## Sheets that contain selenium: effective hole mass, electron affinity and effective electron mass

Below are effective hole mass, electron affinity and effective electron mass for 7 sheets that contain selenium. Every value is a calculated result. The calculations used LDA and were run in CP2K 2026.2.

| crystal | form | hole mass (mₑ) | electron affinity (eV) | electron mass (mₑ) |
|---|---|---|---|---|
| Sb2Te2Se | 2 layers | 0.2 | 4.65 | 0.09 |
| MoSe2 | 4 layers | 0.8 | 4.15 | 0.56 |
| SnSe2 | 5 layers | 0.9 | 5.48 | 0.31 |
| AlSe | 3 layers | 1.0 | 3.66 | 0.40 |
| In2TeSe | 2 layers | 1.5 | 4.50 | 0.13 |
| GaSe | 3 layers | 1.8 | 4.06 | 0.12 |
| InSe | 2 layers | 2.3 | 4.70 | 0.14 |

The effective electron mass does not follow the electron affinity in any clear way here. The electron affinity ranges from 3.66 eV for AlSe to 5.48 eV for SnSe2.